### Crystals that contain nitrogen: density and mean nearest-neighbour distance

The table below gives the density and mean nearest-neighbour distance of 12 crystals that contain nitrogen, calculated with PBEsol in the unnamed plane-wave code. The mean atomic mass listed here requires no calculation beyond averaging the atomic masses in the formula.

```
crystal,structure,density (g/cm³),mean nearest-neighbour distance (Å),mean atomic mass (u)
Mg3N2,R-3c,2.8,2.092,20.19
Ba2ZnAsN,P2_1/m,5.7,2.337,85.79
Ge3Sn3P7N,P-6,3.8,2.252,57.49
KCSN,Pbcm,2.0,1.734,24.29
HfTi3N4,I4/mmm,7.9,2.130,47.26
Zr2Ta3NbN6,P-6m2,11.5,2.198,75.19
Hf3Ta5N8,Pmm2,15.0,2.193,97.02
Ta4N5,I4/m,13.3,2.099,88.20
GaAl3N4,P6_3mc,4.0,1.898,25.84
ScAl3N4,P3m1,3.3,1.916,22.74
Hf3Ge3N4O6,Amm2,7.5,1.953,56.59
TaMo2N3,P-3m1,11.4,2.173,69.15
```

As a rule, though not without exceptions, the crystals with a larger mean nearest-neighbour distance are also those with a higher mean atomic mass. Ge3Sn3P7N and Ta4N5 illustrate an exception: the mean nearest-neighbour distance of Ge3Sn3P7N (2.252 Å) is larger than that of Ta4N5 (2.099 Å), but the mean atomic mass of Ge3Sn3P7N (57.49 u) is lower than that of Ta4N5 (88.20 u).